Table: Debye temperature, elastic constant C13 and elastic constant C33 of crystals that contain magnesium

I've put the Debye temperature, elastic constant C13 and elastic constant C33 of 8 crystals that contain magnesium into the table below. The figures come from HISS calculations run in the unnamed code. Bear in mind that these calculations say nothing about whether every one of these crystals can be made. Some are known only as predictions.

```
crystal     structure  elastic Debye temperature (K)  C13 (GPa)  C33 (GPa)
BaMgGa3         I-4m2                          308.3      27.29       86.6
MgS          wurtzite                          381.7      44.30       89.3
MgCu2SiSe4      I-42m                          286.3      51.88       81.1
BaMgSi3         I-4m2                          223.4      49.79       55.8
Mg2GaAgTe4      I-42m                          192.3      35.63       55.1
Mg2AlAgSe4      I-42m                          245.3      47.02       66.1
BaMgAl3         I-4m2                          393.9      29.31       95.3
MgAg2SiSe4      I-42m                          216.0      45.25       70.0
```

On the whole, crystals with a higher elastic constant C33 also have a higher Debye temperature, though not without exceptions. There are exceptions, such as MgAg2SiSe4 compared with BaMgSi3. The elastic constant C33 is higher for MgAg2SiSe4, at 70.0 GPa rather than 55.8 GPa, and yet the Debye temperature is lower, at 216.0 K rather than 223.4 K. The Debye temperature ranges from 192.3 K for Mg2GaAgTe4 up to 393.9 K for BaMgAl3.